## Crystals of space group R-3m: Fermi velocity, net spin moment per atom and degree of spin polarisation near the Fermi level

Below are calculated Fermi velocity, net spin moment per atom and degree of spin polarisation near the Fermi level for 6 crystals of space group R-3m. Method: WC, program: SIESTA. These runs start from structures that PBE had already relaxed.

| crystal | mean Fermi velocity (×10⁵ m/s) | net moment per atom (μB) | degree of spin polarisation (%) |
|---|---|---|---|
| NiAgO2 | 2.37 | 0.215 | 67 |
| AlCo | 3.28 | 0.346 | 40 |
| NiPd | 2.76 | 0.510 | 80 |
| CoPd | 3.36 | 1.101 | 76 |
| FePd | 3.61 | 1.639 | 70 |
| MnPd | 4.94 | 2.127 | 56 |

- MnPd has the largest net spin moment per atom in the table at 2.127 μB, and NiAgO2 the smallest at 0.215 μB.
- There is a rough trend. A higher Fermi velocity usually comes with a larger net spin moment per atom.
- Compare AlCo and NiPd: AlCo has a Fermi velocity of 3.28 ×10⁵ m/s and NiPd one of 2.76 ×10⁵ m/s, so AlCo has the higher Fermi velocity. Its net spin moment per atom is smaller, though: 0.346 μB for AlCo, 0.510 μB for NiPd.